Niobium-doped crystals that contain oxygen: distance to the site's neighbours and change in volume per atom

Below are the distance to the site's neighbours and change in volume per atom of 10 niobium-doped crystals that contain oxygen. All values come from calculations with PBEsol in the unnamed plane-wave code.

```
crystal     crystal structure                      defect  mean distance to neighbours (Å)  change in volume (%)
LaVO4                  P2_1/c  Nb-doped, cell of 24 atoms                           1.8516                 1.728
MoPbO4                 I4_1/a  Nb-doped, cell of 24 atoms                           1.8660                -2.945
TiSi2O6                  C222  Nb-doped, cell of 36 atoms                           1.8978                 1.237
SiO2                   P3_221  Nb-doped, cell of 27 atoms                           1.9063                 8.165
Ba2ZrTiO6               Fm-3m  Nb-doped, cell of 40 atoms                           1.9910                 1.120
MgCdSn2O6                  R3  Nb-doped, cell of 40 atoms                           2.0167                 0.479
Ba3ZrHf2O9             P4/mmm  Nb-doped, cell of 30 atoms                           2.0351                -0.998
NiO                      R-3m  Nb-doped, cell of 52 atoms                           2.0545                 1.797
LiTaO3                    R3c  Nb-doped, cell of 40 atoms                           2.1613                 1.091
CaVO2                    C2/m  Nb-doped, cell of 32 atoms                           2.2241                 0.510
```

The largest change in volume per atom in the table belongs to Nb-doped SiO2 (8.165 %), the smallest to Nb-doped MoPbO4 (-2.945 %). Between the distance to the site's neighbours and the change in volume per atom, no clear relation can be seen in these results.